### Density of states near the Fermi level, formation energy and mean nearest-neighbour distance across crystals that contain antimony

What follows is a table of 14 crystals that contain antimony. The density of states near the Fermi level, formation energy and mean nearest-neighbour distance in it were calculated at the PBE level with Quantum ESPRESSO. The mean atomic mass column needs no calculation at all, since the formula fixes it.

```
crystal,mean atomic mass (u),DOS within 0.2 eV of the Fermi level (states/eV per atom),formation energy (eV/atom),mean nearest-neighbour distance (Å)
AlIn3Sb3As (Pmmm),101.5,0.515,0.010,2.870
Cd3Pt3SnSb (Pm),145.4,0.285,-0.269,2.727
CuSbTe2 (R3m),110.1,0.374,0.096,2.713
CaFeCoSb2 (I-4m2),79.7,0.979,-0.208,2.685
Ta6AlSb (Pm-3),154.3,1.169,-0.096,2.683
NiAuSnSb (P3m1),124.0,0.460,-0.191,2.672
Ga2SbP (R-3m),73.0,0.444,-0.012,2.662
FeCu3Sb2 (P4mm),81.7,0.568,0.131,2.616
SrTiNi2Sb2 (R3m),82.7,0.314,-0.587,2.560
TaSbS2 (P-6m2),91.7,0.314,-0.750,2.558
InCo2Sb (P-6m2),88.6,0.800,0.095,2.527
RbRu2SbO6 (P4/mmm),50.5,0.447,-0.959,2.118
InBSbN (R3m),65.3,0.135,0.136,1.900
B2SbN (P-4m2),39.3,0.354,0.658,1.877
```

Of all the entries, B2SbN has the smallest mean nearest-neighbour distance (1.877 Å), while AlIn3Sb3As has the largest (2.870 Å). As a rough rule, crystals with a larger mean nearest-neighbour distance here also tend to have a higher mean atomic mass, though not in every case.

AlIn3Sb3As and Ta6AlSb go against the trend. The mean nearest-neighbour distance is larger for AlIn3Sb3As (2.870 Å versus 2.683 Å), but the mean atomic mass of AlIn3Sb3As (101.5 u) is lower than that of Ta6AlSb (154.3 u). The mean nearest-neighbour distance hardly separates NiAuSnSb (2.672 Å) from Ga2SbP (2.662 Å), but the mean atomic mass does: 124.0 u for the first and 73.0 u for the second. A word of caution: this kind of calculation says nothing about whether each crystal can actually be made, and some are known only on paper.